# Crystals of space group Pa-3 that contain oxygen: volume per atom and bulk modulus

Unnamed-code calculations with PBEsol give the volume per atom and bulk modulus listed here for 10 crystals of space group Pa-3 that contain oxygen. Unlike the other columns, mean atomic mass needs no calculation beyond the formula.

| crystal | volume per atom (Å³) | mean atomic mass (u) | bulk modulus (GPa) |
|---|---|---|---|
| AlHO2 | 6.76 | 15.0 | 221 |
| ScHO2 | 8.69 | 19.5 | 181 |
| TiO2 | 9.47 | 26.6 | 262 |
| GeO2 | 8.71 | 34.9 | 257 |
| RuO2 | 9.31 | 44.4 | 314 |
| LuHO2 | 9.98 | 52.0 | 164 |
| HfO2 | 11.36 | 70.2 | 250 |
| TaO2 | 10.60 | 71.0 | 287 |
| WO2 | 10.13 | 71.9 | 313 |
| IrO2 | 9.58 | 74.7 | 328 |

Where the mean atomic mass is higher, the volume per atom is usually larger too. An exception: IrO2 has a higher mean atomic mass than HfO2 (74.7 u against 70.2 u), while its volume per atom is smaller (9.58 Å³ against 11.36 Å³). 3 crystals here contain hydrogen. Their volume per atom averages 8.48 Å³, against 9.88 Å³ for the others. The largest volume per atom belongs to HfO2 (11.36 Å³), the smallest to AlHO2 (6.76 Å³).